# A table of band gap, effective electron mass, effective hole mass and mean nearest-neighbour distance for crystals of space group Pm that contain selenium

We worked through 10 crystals of space group Pm that contain selenium in VASP, computing the band gap, effective electron mass, effective hole mass and mean nearest-neighbour distance of each with PBEsol, and the results went into the table below.

\begin{tabular}{lrrrr}
\hline
crystal & band gap (eV) & electron mass (mₑ) & hole mass (mₑ) & mean nearest-neighbour distance (Å) \\
\hline
Pb2SeSO6 & 2.9 & 0.56 & 1.871 & 1.81 \\
La8SeS7O4 & 1.9 & 0.65 & 0.944 & 2.56 \\
Mg3CdSe2S2 & 2.0 & 0.19 & 0.626 & 2.50 \\
Zn3PbTe2Se2 & 0.5 & 0.34 & 0.476 & 2.57 \\
Mg5Cd2Hg3TeSeS8 & 0.3 & 0.13 & 0.298 & 2.50 \\
Mg2Zn2Cd4Te5Se3 & 0.7 & 0.08 & 0.225 & 2.62 \\
ZnCdCu4Si2Se8 & 0.4 & 0.08 & 0.221 & 2.35 \\
Zn5HgSe6 & 0.6 & 0.06 & 0.175 & 2.45 \\
Mg3Cd5Hg2Se8S2 & 0.4 & 0.06 & 0.174 & 2.57 \\
Cd6Te3Se2S & 0.4 & 0.05 & 0.127 & 2.65 \\
\hline
\end{tabular}

For band gap, the range ran from 0.3 eV for Mg5Cd2Hg3TeSeS8 up to 2.9 eV for Pb2SeSO6. When we lined up band gap against effective hole mass, the crystals with a larger band gap mostly had a larger effective hole mass too, though not in every case. An exception we marked was Zn5HgSe6. Its band gap of 0.6 eV was larger than the 0.3 eV of Mg5Cd2Hg3TeSeS8, but its effective hole mass of 0.175 mₑ came out smaller than the 0.298 mₑ of Mg5Cd2Hg3TeSeS8. The 4 crystals that contain tellurium had a mean band gap of 0.5 eV, compared with 1.4 eV for the others.